Here are 12 crystals of four elements. For each one we give the formation energy, minimum optical phonon frequency, bulk modulus and Debye temperature, calculated with MACE-MPA-0 in MACE.

```
crystal      structure  formation energy (eV/atom)  min. optical phonon at Γ (cm⁻¹)  bulk modulus (GPa)  elastic Debye temperature (K)
ZnPb3Se2S2          Cm                       -0.49                            20.97                  18                           98.1
Sn2Pb2Te3Se       Pmmm                       -0.39                           -85.74                  39                          176.7
Tl2CuAgS4          I-4                       -0.19                            46.92                  47                          177.6
Zn5HgTeS5         P3m1                       -0.63                            18.36                  59                          232.8
Co5Pt3SiGe3       P3m1                       -0.24                            51.93                 187                          235.8
Ga6As3P2N         P3m1                       -0.26                            38.70                  74                          300.3
AlGa2Ag3O6        C2/m                       -1.61                            90.59                 144                          433.6
Al3CoNiCu         Amm2                       -0.34                           107.02                 137                          440.8
KSn2BiO6        P4/mmm                       -1.61                          -144.47                 142                          449.4
TaNb2CN2          P3m1                       -0.76                           111.75                 339                          531.3
TiNbAlC          P-6m2                       -0.66                            78.70                 151                          570.4
Zr3VCN3           Amm2                       -1.34                            87.37                 227                          617.7
```

TaNb2CN2 has the highest bulk modulus in the table, at 339 GPa. ZnPb3Se2S2 has the lowest bulk modulus, at 18 GPa. In most cases a higher Debye temperature goes with a higher bulk modulus. Compare Al3CoNiCu with Co5Pt3SiGe3. The Debye temperature is 440.8 K for Al3CoNiCu and 235.8 K for Co5Pt3SiGe3. By the tendency, you would expect the opposite of what we find: the bulk modulus of Al3CoNiCu is lower, 137 GPa against 187 GPa. A quick word on the phonon table. Negative entries are not real negative frequencies. They mark imaginary ones, and those show that this form of the structure is not stable. Keep in mind that these calculations do not show whether every crystal here can be made. Some of them exist only on paper.